## Calculated maximum zone-centre phonon frequency without LO shift, minimum optical phonon frequency, formation energy and volume per atom of crystals that contain aluminium

The table lists the maximum zone-centre phonon frequency without LO shift, minimum optical phonon frequency, formation energy and volume per atom of 7 crystals that contain aluminium, calculated with PET-OMAD-S in UPET 0.3.1.

```
crystal      structure  max. phonon at Γ, no LO shift (cm⁻¹)  min. optical phonon at Γ (cm⁻¹)  formation energy (eV/atom)  volume per atom (Å³)
Al3CuPtRh         Pmmm                                 375.3                            -65.2                       -0.45                 15.90
Sr3Hf3Al16        C2/m                                 394.5                             47.5                       -0.16                 20.13
KNaAl2Ge2         P4mm                                 314.6                             86.5                       -0.20                 23.46
LiAlPCl            R3m                                 505.1                            -67.4                       -0.26                 21.55
Sc2Al         P6_3/mmc                                 296.2                             82.0                       -0.35                 20.65
Al3In3PN5         P3m1                                 763.0                             32.5                       -0.54                 14.03
Al2Ga3Sb4As       Imm2                                 335.7                             45.1                       -0.15                 27.50
```

Where the volume per atom is larger, the formation energy is mostly higher too. An exception is LiAlPCl: its volume per atom is larger than that of Sr3Hf3Al16 (21.55 Å³ against 20.13 Å³), yet its formation energy is lower (-0.26 eV/atom against -0.16 eV/atom). No crystal in the table exceeds the volume per atom of Al2Ga3Sb4As (27.50 Å³), and none falls below that of Al3In3PN5 (14.03 Å³).

Imaginary phonon frequencies are listed in the table as negative values. Where they occur, the structure is not stable in the given form.